Computed Debye temperature and mean nearest-neighbour distance across crystals that contain copper

Calculations with PET-OMat-S in UPET provided the Debye temperature and mean nearest-neighbour distance of 8 crystals that contain copper, which are summarized in the table below. Unlike the other columns, the mean atomic mass is taken from the formula and not from the calculations.

| crystal | structure | elastic Debye temperature (K) | mean atomic mass (u) | mean nearest-neighbour distance (Å) |
|---|---|---|---|---|
| MgCdCu2O4 | Pm | 284 | 40.98 | 1.99 |
| Al2CoCu | P2_1 | 487 | 44.11 | 2.42 |
| In2CuAgSe4 | Ama2 | 187 | 89.62 | 2.50 |
| Co2NiCu11Pt2 | I4/mmm | 334 | 79.11 | 2.54 |
| CoCuAg2 | R3m | 266 | 84.55 | 2.63 |
| In6NiCu2Ag3Au3 | R3 | 155 | 119.28 | 2.72 |
| In2Cu | antifluorite | 205 | 97.73 | 2.76 |
| InCu2Au | P4/mmm | 214 | 109.72 | 2.77 |

The highest Debye temperature in the table belongs to Al2CoCu, at 487 K, and the lowest to In6NiCu2Ag3Au3, at 155 K. There is a general tendency for the Debye temperature to be lower in crystals whose mean atomic mass is higher.

An exception is found in InCu2Au and In2CuAgSe4. The mean atomic mass is 109.72 u for InCu2Au and 89.62 u for In2CuAgSe4, so InCu2Au has the higher mean atomic mass, while its Debye temperature, 214 K, is higher than that of In2CuAgSe4, 187 K. Among the entries, 3 contain cobalt. Their mean Debye temperature is 362 K, compared with 209 K for the rest.